### Results of a calculation of band gap and formation energy for crystals that contain oxygen

Collected here are the band gap and formation energy of 15 crystals that contain oxygen. None of the values is taken from experiment, since each was obtained in an r2SCAN calculation with VASP.

| crystal | structure | band gap (eV) | formation energy (eV/atom) |
|---|---|---|---|
| ZrHf2V2O10 | R3m | 0.00 | -3.18 |
| SrCa5V4O14 | Amm2 | 0.00 | -3.05 |
| HfZnO3 | R3c | 4.25 | -2.96 |
| Cs2SrV4O12 | P4/mmm | 2.96 | -2.72 |
| KZr2BiO6 | Fm-3m | 1.22 | -2.69 |
| Sc2ZnGeO6 | P-6m2 | 0.54 | -2.68 |
| Ca2SO | P4/mmm | 2.75 | -2.56 |
| BAsO4 | P3_121 | 5.03 | -1.82 |
| V2IrRuO6 | R3 | 0.00 | -1.75 |
| Ca6SiSnO2 | Fm-3m | 0.17 | -1.72 |
| ZnIn2GeO6 | P-6m2 | 0.00 | -1.67 |
| TiPbTeO2 | P4/mmm | 0.00 | -1.44 |
| IrWO5 | I4mm | 0.00 | -1.27 |
| NaIO4 | I4_1/a | 2.66 | -0.80 |
| B6O | R-3m | 2.10 | -0.76 |

The calculated formation energy reaches its largest value for B6O, namely -0.76 eV/atom, and its smallest for ZrHf2V2O10, namely -3.18 eV/atom. Sorting the crystals by formation energy does not bring their band gap into any recognizable order. For the 4 crystals that contain vanadium, the mean formation energy is -2.67 eV/atom, and for all other crystals in the table it is -1.85 eV/atom.